The following table holds band gap and effective hole mass of 8 crystals of four elements, as computed with vdW-DF-cx in SIESTA 5.4.2. We take structures that were relaxed beforehand with rVV10, not with the method of these calculations. The mean atomic mass is not a calculated result. It follows directly from the formula.

```
crystal     structure  mean atomic mass (u)  band gap (eV)  hole mass (mₑ)
NbPb2SbO6        Pmm2                 72.51          0.665            1.34
GeAs2Te2S2        R3m                 77.40          0.331            0.51
Sc3GeSbS7        P3m1                 46.14          1.226            1.64
GeBi2Sb2S7       P3m1                 79.88          0.499            0.39
GeBi2Te2S2        R3m                115.70          0.462            0.43
In3GeSbS7        P3m1                 63.61          0.506            0.75
Y3GeSbS7         P3m1                 57.13          1.120            1.17
Sc2GeTe2S2        R3m                 68.84          0.434            0.28
```

We see a general tendency for a larger band gap to go with a larger effective hole mass. Compare GeBi2Sb2S7 with GeAs2Te2S2: the band gap of GeBi2Sb2S7 is larger (0.499 eV against 0.331 eV), and still its effective hole mass is smaller, at 0.39 mₑ against 0.51 mₑ. The band gap is largest for Sc3GeSbS7 (1.226 eV) and smallest for GeAs2Te2S2 (0.331 eV). These results do not settle whether all the crystals can be made. A few of them exist only on paper.